Calculated outward shift of the neighbours, maximum gap near the Fermi level and maximum shift of a host atom for point defects in crystals that contain arsenic

The table lists outward shift of the neighbours, maximum gap near the Fermi level and maximum shift of a host atom for 9 point defects in crystals that contain arsenic, calculated with PBEsol in VASP 6.6.1.

```
crystal     crystal structure                                                      defect  mean outward shift of neighbours (Å)  max. gap near the Fermi level (eV)  max. shift of a host atom (Å)
GaInAsP                   R3m                                Ga vacancy, cell of 27 atoms                                -0.584                               0.384                            2.2
Ag3AsS3                   R3c                                As vacancy, cell of 27 atoms                                -0.330                               0.916                            1.3
AlGa2InAs4                 Pm  As vacancy (next to 2 Al, 1 Ga and 1 In), cell of 31 atoms                                -0.150                               0.407                            1.0
Al4AsP3                   R3m                   P vacancy (site 2 of 6), cell of 47 atoms                                -0.230                               0.522                            0.4
Al2Ga2As3P                 Cm                 Al vacancy (next to 4 As), cell of 31 atoms                                -0.302                               0.754                            0.3
Ca3In2As4                Pnnm                 Ca vacancy (10-fold site), cell of 35 atoms                                -0.012                               0.237                            0.3
AlB5As6                    Pm                   B vacancy (site 4 of 5), cell of 23 atoms                                -0.037                               0.379                            0.1
Al5GaAs3P3               P3m1            P-on-As antisite (site 2 of 3), cell of 48 atoms                                -0.059                               1.158                            0.1
Ga2In2AsP3                R3m                          P-on-As antisite, cell of 32 atoms                                -0.057                               0.286                            0.1
```

Where the outward shift of the neighbours is larger, the maximum shift of a host atom is mostly smaller. One exception is the Ca vacancy in Ca3In2As4 compared with the P-on-As antisite in Al5GaAs3P3: its outward shift of the neighbours is larger (-0.012 Å against -0.059 Å), but its maximum shift of a host atom is larger (0.3 Å against 0.1 Å). The outward shift of the neighbours is larger for the As vacancy in AlGa2InAs4 (-0.150 Å) than for the Al vacancy in Al2Ga2As3P (-0.302 Å), but the maximum shift of a host atom is larger for the As vacancy in AlGa2InAs4 (1.0 Å) than for the Al vacancy in Al2Ga2As3P (0.3 Å), so this pair is another exception.